**Elastic constant C13 and Young's modulus across crystals of space group P-4m2**

Each of the 13 crystals of space group P-4m2 below appears with its elastic constant C13 and Young's modulus. The values come from calculations with PET-OMat-S in UPET 0.3.1. Calculations of this kind do not show whether all of these crystals can be made, and some of them exist only on paper.

| crystal | C13 (GPa) | Young's modulus (GPa) |
|---|---|---|
| Li12ReMoN8 | 27.1 | 158.84 |
| Na2CoNiAs2 | 33.4 | 55.86 |
| Si3Ge | 51.0 | 138.91 |
| Si11Sn | 52.2 | 131.77 |
| Zr4Hf2Ni3Pt3Ge6 | 97.9 | 171.59 |
| Mn3Fe2Pt3 | 44.8 | 169.73 |
| FeNi3PdPt3 | 153.2 | 204.23 |
| Hf2CoPd3Si4 | 131.5 | 166.80 |
| MnFeCo2Ni4 | 149.4 | 221.01 |
| HfNbO4 | 51.7 | 182.61 |
| Ga2PN | 70.3 | 174.31 |
| AlBSb2 | 49.1 | 94.87 |
| MnHgTe2 | 31.5 | 31.97 |

Li12ReMoN8 has the lowest elastic constant C13 of the set and FeNi3PdPt3 the highest, with 27.1 GPa and 153.2 GPa. As a rule, the crystals with the higher elastic constant C13 also show the higher Young's modulus. Compare Si11Sn with Mn3Fe2Pt3: the elastic constant C13 of Si11Sn, 52.2 GPa, exceeds that of Mn3Fe2Pt3, 44.8 GPa, yet the Young's modulus of Si11Sn, 131.77 GPa, is lower than the 169.73 GPa of Mn3Fe2Pt3. Averaged over the 3 crystals that contain iron, the elastic constant C13 comes to 115.8 GPa, compared with 59.6 GPa for the rest.